Calculated formation energy and density of states near the Fermi level for crystals of space group R-3m that contain nitrogen

Calculations with r2SCAN in the unnamed plane-wave code were carried out for 10 crystals of space group R-3m that contain nitrogen. The table lists the resulting formation energy and density of states near the Fermi level.

| crystal | formation energy (eV/atom) | DOS within 0.2 eV of the Fermi level (states/eV per atom) |
|---|---|---|
| CdGeN2 | 0.69 | 0.139 |
| Ag5Br2N | 0.22 | 0.181 |
| YZrN2 | -1.99 | 0.233 |
| ScZrN2 | -2.11 | 0.241 |
| LaZrN2 | -1.77 | 0.264 |
| Nb5CN4 | -1.04 | 0.399 |
| HfTi4N5 | -1.92 | 0.405 |
| TiNbN2 | -1.55 | 0.406 |
| ZrTi4N5 | -1.91 | 0.406 |
| NbV4N5 | -1.12 | 0.758 |

The formation energy did not follow the density of states near the Fermi level in any evident way. CdGeN2 came out with the highest formation energy, 0.69 eV/atom. At the other end, ScZrN2 gave -2.11 eV/atom.